### Computed density of states near the Fermi level and density across crystals that contain nitrogen

For 17 crystals that contain nitrogen, the table gives density of states near the Fermi level and density. The values come from SCAN calculations that I run in VASP.

| crystal | structure | DOS within 0.2 eV of the Fermi level (states/eV per atom) | density (g/cm³) |
|---|---|---|---|
| CrMo3CN3 | Pm | 0.53 | 8.5 |
| V4CN3 | Pm-3m | 0.76 | 6.2 |
| TiVN2 | Pmm2 | 0.76 | 5.8 |
| Hf3TaN4 | P4/mmm | 0.28 | 14.4 |
| TaV2N3 | R32 | 0.08 | 9.7 |
| V2W3N5 | P-6m2 | 0.42 | 12.6 |
| Ga2AsN | P3m1 | 0.12 | 5.7 |
| NbRuN2 | P4/mmm | 0.29 | 8.8 |
| MoN | WC type | 0.52 | 9.1 |
| Zr3CN2 | P-3m1 | 0.29 | 7.0 |
| V2N | rutile | 0.85 | 6.1 |
| In3As2N | Immm | 0.24 | 7.2 |
| In4CN3 | Pm-3m | 0.32 | 8.3 |
| La3InN | Pm-3m | 0.45 | 6.7 |
| ZrHfN2 | P-6m2 | 0.25 | 10.6 |
| TaN | rock salt | 0.40 | 15.4 |
| WN | WC type | 0.49 | 16.2 |

Sorting by density does not bring the density of states near the Fermi level into any clear order in this set. The density of states near the Fermi level ranges from 0.08 states/eV per atom for TaV2N3 up to 0.85 states/eV per atom for V2N.

Nearly the same density, 5.8 g/cm³ for TiVN2 and 5.7 g/cm³ for Ga2AsN, comes here with clearly different values of density of states near the Fermi level: 0.76 states/eV per atom and 0.12 states/eV per atom. The mean density of states near the Fermi level is 0.57 states/eV per atom among the crystals that contain vanadium (there are 5) and 0.35 states/eV per atom among the others.